**Elastic constant C11 and transverse speed of sound for a set of crystals that contain oxygen**

For 14 crystals that contain oxygen, the elastic constant C11 and transverse speed of sound were calculated with MACE-MPA-0+D3(BJ) using MACE. The results are collected in the following table.

| crystal | C11 (GPa) | transverse speed of sound (km/s) |
|---|---|---|
| RbKSn2O3 (R-3m) | 73.0 | 2.1 |
| ZnSO4 (F-43m) | 73.5 | 2.1 |
| Ba3Lu2O6 (I4/mmm) | 135.9 | 2.2 |
| SiGeO4 (F-43m) | 160.0 | 4.2 |
| YScCO (P6_3mc) | 224.3 | 3.5 |
| Sr2ZrPbO6 (P4/mmm) | 229.0 | 3.4 |
| La2ZnO4 (I4/mmm) | 237.4 | 2.9 |
| YGaIn2O6 (R3) | 267.2 | 3.1 |
| Ta2Zn2O7 (Fd-3m) | 268.9 | 3.1 |
| Sc2GaInO6 (R3) | 291.7 | 3.7 |
| YAlO3 (R-3) | 297.1 | 3.9 |
| Sr2ScNbO6 (Fm-3m) | 300.2 | 4.2 |
| BaZrO3 (cubic perovskite) | 301.7 | 3.8 |
| AlInO3 (R3c) | 360.6 | 4.0 |

There is a general tendency for the elastic constant C11 to be higher in crystals whose transverse speed of sound is higher. The tendency does not hold for SiGeO4 and Ta2Zn2O7. Although the transverse speed of sound of SiGeO4 is higher (4.2 km/s, compared with 3.1 km/s), its elastic constant C11 of 160.0 GPa is lower than the 268.9 GPa of Ta2Zn2O7. Of the crystals in the table, AlInO3 has the highest elastic constant C11 (360.6 GPa) and RbKSn2O3 the lowest (73.0 GPa). The 3 crystals that contain indium have a mean elastic constant C11 of 306.5 GPa, the remaining ones a mean of 209.2 GPa.